## Poisson's ratio, density, Young's modulus and elastic constant C44 for a set of crystals that contain tantalum

For 9 crystals that contain tantalum, the Poisson's ratio, density, Young's modulus and elastic constant C44 were calculated with PBE using the unnamed code, and the results are collected in the table below.

| crystal | structure | Poisson's ratio | density (g/cm³) | Young's modulus (GPa) | C44 (GPa) |
|---|---|---|---|---|---|
| TaN | I4_1md | 0.199 | 14.814 | 606.0 | 232.6 |
| TaNb5N6 | P-62m | 0.220 | 9.225 | 533.8 | 217.4 |
| TaP | I4_1md | 0.247 | 11.081 | 312.0 | 116.2 |
| TaAs | I4_1md | 0.262 | 12.079 | 251.3 | 91.5 |
| Li2TaNbO6 | P4/m | 0.225 | 5.506 | 242.5 | 67.1 |
| K2TaBiO6 | P4/mmm | 0.184 | 6.622 | 215.1 | 71.0 |
| HfTaN | P4/nmm | 0.332 | 14.132 | 208.8 | 53.0 |
| TaAlCu2 | P4mm | 0.310 | 9.770 | 170.4 | 110.5 |
| CaLaTa2O6 | Fm-3m | 0.419 | 7.974 | 92.0 | 4.7 |

On the whole, the Young's modulus is higher where the elastic constant C44 is higher. The tendency does not hold for TaAlCu2 and Li2TaNbO6. The elastic constant C44 is 110.5 GPa for TaAlCu2 and 67.1 GPa for Li2TaNbO6, but the Young's modulus of TaAlCu2, 170.4 GPa, is lower than the 242.5 GPa of Li2TaNbO6. Averaged over the 3 crystals that contain nitrogen, the elastic constant C44 is 167.7 GPa. For the others, the mean is 76.8 GPa.